Computed maximum gap near the Fermi level and maximum shift of a host atom of germanium vacancies

The table lists maximum gap near the Fermi level and maximum shift of a host atom for 16 germanium vacancies. I calculated all values with r2SCAN in VASP.

```
crystal     crystal structure                                                defect  max. gap near the Fermi level (eV)  max. shift of a host atom (Å)
HfSi3Ge2N8                 C2                          Ge vacancy, cell of 27 atoms                                 1.2                           1.19
Si7Ge                      Cm                          Ge vacancy, cell of 31 atoms                                 0.8                           0.66
Ge3SnSe3S                 R3m   Ge vacancy (next to 3 S and 3 Se), cell of 31 atoms                                 0.5                           0.53
Si3Ge2SnN8                 Pm            Ge vacancy (site 2 of 2), cell of 27 atoms                                 1.4                           0.41
SiGe3                    C2/m  Ge vacancy (next to 3 Ge and 1 Si), cell of 31 atoms                                 0.2                           0.40
Ge3N4                    P31c            Ge vacancy (site 2 of 2), cell of 27 atoms                                 0.9                           0.39
Ge4Te3S                    Pm            Ge vacancy (site 3 of 4), cell of 31 atoms                                 0.6                           0.36
Si3Ge3N8                   Pm            Ge vacancy (site 2 of 3), cell of 27 atoms                                 1.9                           0.36
SiGe2SnO8                Imm2            Ge vacancy (site 2 of 2), cell of 35 atoms                                 1.8                           0.34
Ge2TeSe                  P3m1            Ge vacancy (site 4 of 6), cell of 35 atoms                                 0.6                           0.28
HfGe2SnO8                 I-4            Ge vacancy (site 1 of 2), cell of 23 atoms                                 1.8                           0.21
Ge4SnTe4S                 R3m            Ge vacancy (site 1 of 4), cell of 29 atoms                                 0.9                           0.19
GeSnSeS                   R3m                          Ge vacancy, cell of 27 atoms                                 0.4                           0.14
Si3Ge5                  P-43m           Ge vacancy (next to 4 Ge), cell of 31 atoms                                 0.3                           0.13
GeO2                 P4_2/mnm                          Ge vacancy, cell of 23 atoms                                 1.9                           0.08
ZnGeP2                  I-42d                          Ge vacancy, cell of 31 atoms                                 1.1                           0.08
```

The 4 crystals that contain nitrogen have a mean maximum shift of a host atom of 0.59 Å. The others average 0.28 Å. There is no obvious link between the maximum gap near the Fermi level and the maximum shift of a host atom in these data.